The table lists the band gap, density and volume per atom of 15 crystals of space group Cm that contain nitrogen. All values were calculated with PBE in CP2K 2026.2.

| crystal | band gap (eV) | density (g/cm³) | volume per atom (Å³) |
|---|---|---|---|
| TiSiSN2 | 1.25 | 3.097 | 14.59 |
| ScAl2N3 | 3.56 | 3.284 | 11.88 |
| SiGeN2O | 3.32 | 3.676 | 13.08 |
| AlGa5P5N | 0.22 | 3.945 | 19.10 |
| Ga5AsP3N | 0.00 | 4.532 | 19.44 |
| Al2InN3 | 1.61 | 4.709 | 12.39 |
| AlIn2As2N | 0.00 | 5.196 | 22.39 |
| ScAlGa2In2N6 | 1.19 | 5.398 | 13.46 |
| Ga2InBN4 | 1.08 | 5.917 | 11.26 |
| HfW2SnN4O4 | 1.68 | 7.730 | 14.05 |
| Zr4HfTaNbN7 | 0.00 | 9.266 | 11.72 |
| NbW3CN3 | 0.00 | 11.669 | 12.42 |
| TiTa5C2N4 | 0.00 | 12.365 | 11.56 |
| WMoN2 | 0.00 | 12.516 | 10.21 |
| Ta5NbN6 | 0.00 | 13.067 | 11.46 |

The highest density in the table is that of Ta5NbN6, 13.067 g/cm³. The lowest is that of TiSiSN2, 3.097 g/cm³. The band gap tends to fall as the density rises. HfW2SnN4O4 and AlGa5P5N go against this tendency. The density of HfW2SnN4O4 is higher (7.730 g/cm³ against 3.945 g/cm³), yet its band gap is larger (1.68 eV against 0.22 eV). Ga2InBN4 and Ga5AsP3N are also an exception. Ga2InBN4 has the higher density (5.917 g/cm³ against 4.532 g/cm³), yet its band gap is larger (1.08 eV against 0.00 eV). Averaged over the 3 crystals that contain tantalum, the density is 11.566 g/cm³. The other crystals average 5.972 g/cm³.